Calculated effective electron mass and minimum direct gap for crystals that contain oxygen

Calculations with LDA+U in VASP 6.6.1 were carried out for 13 crystals that contain oxygen, and the resulting effective electron mass and minimum direct gap are tabulated below. The calculations were based on structures previously relaxed with r2SCAN.

```
crystal     structure  electron mass (mₑ)  minimum direct gap (eV)
ZrHfO4           R-3m                0.83                     3.52
HfGeO4           C2/m                0.48                     3.83
WSnO5            I4mm                1.34                     2.18
CaZnO2           R-3m                0.33                     2.61
HfTiO4           R-3m                1.13                     2.41
Ba2Ti3PbO9      P-3m1                0.67                     2.51
MgZn2CdO4         R3m                0.18                     0.67
Mg2GeSnO6        C2/m                0.27                     2.43
SrCaZr2O6        Imm2                0.70                     3.64
SrMgO2           Cmcm                0.35                     3.53
MgZnO2           R-3m                0.29                     2.75
HfSiO4           R-3m                0.83                     1.57
HfWO5            I4mm                0.42                     1.39
```

HfGeO4 has the largest minimum direct gap of the table, 3.83 eV, and MgZn2CdO4 the smallest, 0.67 eV. No systematic connection between the minimum direct gap and the effective electron mass can be made out from the values listed. ZrHfO4 and SrMgO2 have nearly the same minimum direct gap (3.52 eV and 3.53 eV), but their effective electron mass differs clearly (0.83 mₑ and 0.35 mₑ).

Some of these crystals are hypothetical, and calculations of this kind do not show whether all of them can be made.